# Density of states near the Fermi level and volume per atom of crystals of four elements

The table lists the density of states near the Fermi level and volume per atom of 14 crystals of four elements, calculated with PBEsol in VASP 6.6.1. Such calculations leave open whether all of these crystals can be made. Several exist only on paper.

```
crystal       structure  DOS within 0.2 eV of the Fermi level (states/eV per atom)  volume per atom (Å³)
Na2YBiSb         P4/nmm                                                        0.2                 28.60
BaCoPtAs2         I-4m2                                                        0.7                 20.55
TaPbSeO3           Amm2                                                        0.5                 19.86
Pd3Pt2Ge2Sn3       P3m1                                                        0.5                 19.75
Mg3Sn2As2O2      I4/mmm                                                        0.1                 17.58
V2SiP2S2          P-6m2                                                        0.5                 15.98
ScHfTi2Si4           Pm                                                        0.5                 15.77
ZrNb2RuSi4           Pm                                                        0.6                 15.11
Ba2SnPbO6        P4/mmm                                                        0.2                 14.96
Al4Co2CuPt           P1                                                        0.7                 12.79
TiNbPb2O6          P4mm                                                        0.3                 12.64
Zr3HfC2N2          Pmm2                                                        0.2                 12.17
HfTiCN             R-3m                                                        0.3                 10.74
TaVWN3             Amm2                                                        0.4                  9.75
```

Across this table, density of states near the Fermi level and volume per atom are not clearly related.